This table collects 6 crystals of space group R3 together with their minimum direct gap and effective hole mass. The values come from calculations with GLLB-SC, run in GPAW. A different method, PBE+D3(BJ), was used earlier to relax the crystal structures.

```
crystal,minimum direct gap (eV),hole mass (mₑ)
Sn3Se5S,1.38,0.71
YScCl6,6.92,1.54
ZnGeBr6,2.63,1.18
Zr2TiSe3S3,1.24,0.30
ZrZnI6,2.53,0.69
YBiI6,4.56,2.50
```

As a general tendency, the effective hole mass is larger where the minimum direct gap is larger. The trend is not followed by YScCl6 and YBiI6. The minimum direct gap of YScCl6 is larger (6.92 eV, against 4.56 eV for YBiI6), while the effective hole mass of YScCl6, at 1.54 mₑ, is smaller than the 2.50 mₑ of YBiI6. Of all the crystals in the table, YScCl6 has the largest minimum direct gap, 6.92 eV, and Zr2TiSe3S3 has the smallest, 1.24 eV.